The table lists the mean nearest-neighbour distance, Fermi velocity and net spin moment per atom of 7 crystals of two elements, calculated with rev-vdW-DF2 in VASP.

| crystal | mean nearest-neighbour distance (Å) | mean Fermi velocity (×10⁵ m/s) | net moment per atom (μB) |
|---|---|---|---|
| FeSe (zinc blende) | 2.273 | 4.057 | 0.3 |
| CrSe2 (CdI2 type) | 2.479 | 3.725 | 0.7 |
| FeCo3 (Cu3Au type) | 2.483 | 3.108 | 1.8 |
| VTe2 (CdI2 type) | 2.694 | 2.862 | 0.3 |
| MnTe (zinc blende) | 2.726 | 1.877 | 2.4 |
| NiCl2 (fluorite) | 2.616 | 1.673 | 0.7 |
| CrBr2 (CdI2 type) | 2.645 | 1.394 | 1.3 |

A higher Fermi velocity generally goes with a smaller mean nearest-neighbour distance, although not in every case. A departure from this pattern appears for VTe2 and NiCl2. The Fermi velocity is higher for VTe2 (2.862 ×10⁵ m/s) than for NiCl2 (1.673 ×10⁵ m/s), yet the mean nearest-neighbour distance is larger for VTe2 (2.694 Å) than for NiCl2 (2.616 Å). MnTe and CrBr2 likewise run against the tendency. With 1.877 ×10⁵ m/s, MnTe has a higher Fermi velocity than CrBr2, which has 1.394 ×10⁵ m/s. Nevertheless, the mean nearest-neighbour distance of MnTe is larger: 2.726 Å versus 2.645 Å. The highest Fermi velocity in the table belongs to FeSe, at 4.057 ×10⁵ m/s, and the lowest Fermi velocity to CrBr2, at 1.394 ×10⁵ m/s.